## Effective electron mass and band gap of crystals of three elements

Calculations with r2SCAN+D3(BJ) in GPAW give the effective electron mass and band gap for the 11 crystals of three elements in the table below. We did not relax the structures with the same method: that step had already been done with PBE+D3(BJ). Note the difference in origin: the mean atomic mass follows from the formula, while the other values were calculated.

| crystal | structure | mean atomic mass (u) | electron mass (mₑ) | band gap (eV) |
|---|---|---|---|---|
| SbPF10 | P-1 | 29 | 1.256 | 5.010 |
| GaCuBr4 | P2/m | 75 | 1.133 | 0.402 |
| MgB2Cl8 | P-3m1 | 30 | 0.675 | 4.079 |
| Ga3InS4 | P3m1 | 57 | 0.544 | 1.671 |
| Li2MgO2 | P-3m1 | 14 | 0.544 | 6.074 |
| CdHgCl4 | P-4m2 | 76 | 0.331 | 2.441 |
| CuAgCl2 | P-4m2 | 61 | 0.306 | 0.887 |
| Sn2Se3S | P-3m1 | 84 | 0.302 | 0.806 |
| AuSbO2 | P4mm | 88 | 0.286 | 0.462 |
| In2SeS | P-3m1 | 85 | 0.135 | 0.967 |
| GaInSe2 | Pm | 86 | 0.125 | 0.851 |

Crystals with a larger band gap mostly have a lower mean atomic mass. One exception: In2SeS has a larger band gap than GaCuBr4 (0.967 eV against 0.402 eV), while its mean atomic mass is higher (85 u against 75 u).